Crystals that contain tin: width of the top valence band and band gap

For 6 crystals that contain tin, the table gives the width of the top valence band and band gap as PBE calculations in the unnamed plane-wave code yield them. The mean atomic mass does not come from the calculations but follows directly from the formula.

```
crystal                    top valence band width (eV)  band gap (eV)  mean atomic mass (u)
SnTe (rock salt)                                  3.49           0.05                   123
BaSnO3 (cubic perovskite)                         0.97           0.48                    61
ZnSnP2 (chalcopyrite)                             1.33           0.68                    62
ZnSnO3 (R3c)                                      0.29           1.10                    46
SnTeO3 (R3c)                                      0.39           2.45                    59
CaSnF6 (R-3)                                      0.16           5.45                    34
```

Without a single exception, the sequence by mean atomic mass repeats the sequence by width of the top valence band.